The table below lists the volume per atom and density of 8 crystals of space group P4/mmm, as calculated with PBE in VASP. Unlike the other columns, the mean atomic mass is obtained from the formula alone and not from the calculations.

| crystal | mean atomic mass (u) | volume per atom (Å³) | density (g/cm³) |
|---|---|---|---|
| NbMnN2 | 44 | 9.85 | 7.4 |
| TaZnAl2N4 | 45 | 10.63 | 7.0 |
| In | 115 | 30.35 | 6.3 |
| CrMo3Si8 | 47 | 13.21 | 5.9 |
| LiNb | 50 | 17.00 | 4.9 |
| Li2Zr2O3 | 35 | 12.02 | 4.8 |
| SnAsTe3 | 115 | 39.78 | 4.8 |
| RbGa3Te2 | 92 | 36.73 | 4.1 |

Among the crystals listed, NbMnN2 has the highest density, at 7.4 g/cm³, and RbGa3Te2 the lowest, at 4.1 g/cm³. Crystals with a higher density tend, on the whole, to have a smaller volume per atom. The tendency does not hold for In and Li2Zr2O3. With a density of 6.3 g/cm³, In exceeds Li2Zr2O3 (4.8 g/cm³) in this respect, but its volume per atom of 30.35 Å³ is larger than that of Li2Zr2O3, which is 12.02 Å³. The higher density of In compared with Li2Zr2O3 comes from its mean atomic mass, 115 u as opposed to 35 u, which more than offsets its larger volume per atom. The volumes obtained with PBE typically exceed measured ones by a small amount. The densities are correspondingly slightly too low.